## Calculated electron affinity, ionisation energy and minimum direct gap for films that contain hafnium

The table below lists the electron affinity, ionisation energy and minimum direct gap of 15 films that contain hafnium, all calculated with HSE06@PBE in GPAW 26.7.0. Each structure was first relaxed with PBE, and these calculations started from the result.

| crystal | crystal structure | film | electron affinity (eV) | ionisation energy (eV) | minimum direct gap (eV) |
|---|---|---|---|---|---|
| Hf2S3O(001) | P2_1 | 6.6 Å | 3.819 | 6.48 | 2.69 |
| HfSnO4(100) | P-42_1m | 4.8 Å | 5.151 | 9.04 | 3.89 |
| HfSnS4(110) | Imma | 7.8 Å | 5.124 | 6.83 | 1.71 |
| HfSiC2(11-20) | R3m | 6.6 Å | 2.611 | 4.18 | 1.65 |
| HfSiO4(010) | Cmmm | 9.8 Å | 5.098 | 8.09 | 3.05 |
| MgHf2O5(010) | Cmcm | 10.4 Å | 3.209 | 8.41 | 5.20 |
| HfAl2CdO6(11-20) | P-3m1 | 3.4 Å | 3.339 | 7.76 | 4.46 |
| Ba2HfO4(001) | I4/mmm | 20.3 Å | 0.825 | 4.83 | 4.15 |
| HfGeO4(010) | Cmmm | 10.0 Å | 5.734 | 8.28 | 2.59 |
| HfSn3O8(010) | Cmmm | 10.3 Å | 5.718 | 8.51 | 2.81 |
| Hf3W2O10(001) | – | 8 Å, W at the surface | 2.982 | 4.47 | 1.58 |
| Hf2Ge3O10(001) | – | 7 Å, Hf at the surface | 2.120 | 5.14 | 3.02 |
| ZrHfO4(100) | Pmmn | 5.4 Å | 1.652 | 6.07 | 4.41 |
| HfO2(110) | I4_1/amd | 4.2 Å | 2.167 | 6.62 | 4.46 |
| Sr2ZrHfO6(001) | P2_1/c | 5.9 Å | 1.543 | 6.20 | 4.71 |

Across the table, the ionisation energy ranges from 4.18 eV for HfSiC2(11-20) to 9.04 eV for HfSnO4(100). On the whole, crystals with a higher ionisation energy also tend to have a larger electron affinity, although the trend is not without exceptions. MgHf2O5(010) and HfSnS4(110) go against this tendency: with an ionisation energy of 8.41 eV, MgHf2O5(010) exceeds HfSnS4(110) (6.83 eV) in this respect, yet its electron affinity, 3.209 eV, is smaller than that of HfSnS4(110), 5.124 eV.